Calculations with SOGGA in VASP 6.6.1 gave the density and density of states near the Fermi level listed here for 18 crystals of two elements.

```
crystal     structure  density (g/cm³)  DOS within 0.2 eV of the Fermi level (states/eV per atom)
Nb3Ru           Fm-3m              9.8                                                       0.55
V3B2           P4/mbm              6.0                                                       0.36
Mo3B2          P4/mbm              9.2                                                       0.48
CoNi3      Cu3Au type              9.5                                                       1.51
Ta3B2          P4/mbm             15.2                                                       0.26
TaIr5            C2/m             21.9                                                       0.86
ZnTe        rock salt              7.2                                                       0.49
In2Pt    antifluorite             11.0                                                       0.37
TaCu5            C2/m             11.1                                                       0.38
CdO         rock salt              8.2                                                       0.25
CuPt8          I4/mmm             20.7                                                       1.28
ZrPb2            Cmcm             11.5                                                       0.37
ZrGa2            Cmcm              7.2                                                       0.60
TiCu           P4/nmm              6.7                                                       0.60
PtPb2        fluorite             13.6                                                       0.48
PdTe        NiAs type              9.4                                                       0.50
ScAs        rock salt              5.1                                                       0.14
Cd2Pt    antifluorite             11.1                                                       0.31
```

The density of states near the Fermi level and the density did not appear to be related in any clear way here. At the top of the range in density of states near the Fermi level stood CoNi3 with 1.51 states/eV per atom, and at the bottom ScAs with 0.14 states/eV per atom.